Crystals with the zinc-blende structure: lattice parameters a

For 12 crystals with the zinc-blende structure, I calculated lattice parameters a with r2SCAN in VASP, and the table collects them. Unlike the other columns, the mean atomic mass follows from the formula alone.

<table>
<tr><th>crystal</th><th>a (Å)</th><th>mean atomic mass (u)</th></tr>
<tr><td>NaH</td><td>5.18</td><td>12</td></tr>
<tr><td>MnO</td><td>4.77</td><td>35</td></tr>
<tr><td>CoO</td><td>4.32</td><td>37</td></tr>
<tr><td>MoS</td><td>5.46</td><td>64</td></tr>
<tr><td>GaAs</td><td>5.67</td><td>72</td></tr>
<tr><td>TiTe</td><td>6.23</td><td>88</td></tr>
<tr><td>HfB</td><td>5.23</td><td>95</td></tr>
<tr><td>CdSe</td><td>6.14</td><td>96</td></tr>
<tr><td>VAu</td><td>5.77</td><td>124</td></tr>
<tr><td>PtSe</td><td>5.64</td><td>137</td></tr>
<tr><td>HgSe</td><td>6.19</td><td>140</td></tr>
<tr><td>AuW</td><td>5.78</td><td>190</td></tr>
</table>

The largest lattice parameter a in the table belongs to TiTe at 6.23 Å, and the smallest to CoO at 4.32 Å. Mostly, the crystals with a larger lattice parameter a also show a higher mean atomic mass.

Compare TiTe with PtSe: TiTe has the larger lattice parameter a, 6.23 Å against 5.64 Å, while its mean atomic mass of 88 u is lower than the 137 u of PtSe. NaH and HfB have nearly the same lattice parameter a (5.18 Å and 5.23 Å), yet their mean atomic mass differs clearly, 12 u against 95 u. Splitting the table, the 3 crystals that contain selenium average 5.99 Å in lattice parameter a, and the others 5.38 Å.